The table below covers 9 crystals that contain magnesium. For each one it gives the elastic constant C11, bulk modulus and mean nearest-neighbour distance as I computed them with PBEsol in VASP.

\begin{tabular}{lrrrr}
\hline
crystal & structure & C11 (GPa) & bulk modulus (GPa) & mean nearest-neighbour distance (Å) \\
\hline
CaMg2Bi2 & P-3m1 & 72.73 & 38.29 & 2.99 \\
MgCd2Te3 & I-4m2 & 61.82 & 39.67 & 2.80 \\
CaMg2SbAs & P-3m1 & 90.54 & 47.01 & 2.81 \\
MgHgSe2 & R3m & 75.43 & 48.87 & 2.60 \\
MgPbSe2 & R-3m & 93.65 & 59.18 & 2.84 \\
CaMg2BiN & P4/mmm & 125.12 & 69.64 & 2.44 \\
Mg2CdAu & Heusler & 81.60 & 72.09 & 2.89 \\
MgZnCd2O4 & P3m1 & 140.04 & 112.11 & 2.04 \\
Mg3BN3 & P4/mmm & 281.86 & 120.90 & 1.76 \\
\hline
\end{tabular}

In general, the elastic constant C11 goes down as the mean nearest-neighbour distance goes up. Where the mean nearest-neighbour distance is larger, the elastic constant C11 tends to be lower. I'd point to MgPbSe2 and MgHgSe2 as one exception. The mean nearest-neighbour distance is 2.84 Å for MgPbSe2 and 2.60 Å for MgHgSe2, while the elastic constant C11 is 93.65 GPa for MgPbSe2 and 75.43 GPa for MgHgSe2, so the elastic constant C11 of MgPbSe2 is higher despite its larger mean nearest-neighbour distance.